We calculated the basal-plane lattice thermal conductivity at 300 K and mean nearest-neighbour distance of 19 crystals that contain sulfur with PBEsol in VASP. The results are collected in the table below.

| crystal | structure | basal-plane lattice thermal conductivity at 300 K (W/(m K)) | mean nearest-neighbour distance (Å) |
|---|---|---|---|
| CsInS2 | R-3m | 1.9 | 2.849 |
| InTlS2 | P6_3/mmc | 1.5 | 2.765 |
| Cd2TeS | P-4m2 | 4.9 | 2.622 |
| Hg3TeS2 | I-4m2 | 0.6 | 2.609 |
| Cd3TeS2 | I-4m2 | 5.2 | 2.587 |
| Cd3TeS2 | P3m1 | 4.8 | 2.568 |
| Mg3ZnS4 | R-3m | 2.7 | 2.561 |
| Mg2ZnS3 | P-3m1 | 2.4 | 2.552 |
| Cd3SeS2 | I-4m2 | 8.9 | 2.549 |
| Li4SeS | P4/mmm | 8.7 | 2.493 |
| MgS | P6_3mc | 24.2 | 2.444 |
| ZnCdSeS | P3m1 | 10.2 | 2.441 |
| Zn2Cd2TeS3 | P3m1 | 2.3 | 2.440 |
| MgZn2Se2S | I-4m2 | 12.7 | 2.414 |
| Zn3SeS2 | P3m1 | 18.7 | 2.337 |
| Zr2SN2 | P-3m1 | 18.6 | 2.258 |
| ZnBeHgS3 | P3m1 | 3.0 | 2.236 |
| Zn2BeS3 | R3m | 23.2 | 2.205 |
| ZnBeS2 | P-4m2 | 33.3 | 2.170 |

- As a rule of thumb for this table, the larger the mean nearest-neighbour distance, the lower the basal-plane lattice thermal conductivity at 300 K. Not every pair of crystals follows it.
- Cd3TeS2 (I-4m2) and Zn2Cd2TeS3 do not follow this tendency. Cd3TeS2 (I-4m2) has the larger mean nearest-neighbour distance (2.587 Å against 2.440 Å), but its basal-plane lattice thermal conductivity at 300 K is higher (5.2 W/(m K) against 2.3 W/(m K)).
- MgS and ZnBeHgS3 break the tendency too. The mean nearest-neighbour distance of MgS is larger, at 2.444 Å compared with 2.236 Å for ZnBeHgS3, but its basal-plane lattice thermal conductivity at 300 K is higher, at 24.2 W/(m K) compared with 3.0 W/(m K).
- The mean nearest-neighbour distance of Zr2SN2 is 2.258 Å and that of ZnBeHgS3 is 2.236 Å, almost the same. Their basal-plane lattice thermal conductivities at 300 K, 18.6 W/(m K) and 3.0 W/(m K), differ clearly.
- The basal-plane lattice thermal conductivity at 300 K is highest for ZnBeS2, at 33.3 W/(m K), and lowest for Hg3TeS2, at 0.6 W/(m K).